Calculated band gaps of 8 crystals that contain antimony are given below. Method: PBE. Program: FLEUR MaX-R8.1. Geometry relaxation was done separately, with rVV10. Mean atomic mass: from the formula, not from the calculations.

\begin{tabular}{lrrr}
\hline
crystal & structure & band gap (eV) & mean atomic mass (u) \\
\hline
GeSb2Se4 & I-4m2 & 0.000 & 90.3 \\
CdAgSb3 & I4mm & 0.000 & 117.1 \\
SbTe & P-3m1 & 0.000 & 124.7 \\
GeSb2Se4 & R-3m & 0.000 & 90.3 \\
GeBi2Sb2Se7 & P3m1 & 0.147 & 107.2 \\
GeSb4Te7 & P-3m1 & 0.156 & 121.1 \\
GeSb2S4 & R3m & 0.207 & 63.5 \\
Ge2Sb2Te5 & P-3m1 & 0.323 & 114.1 \\
\hline
\end{tabular}

In this table, band gap does not follow mean atomic mass in any clear way.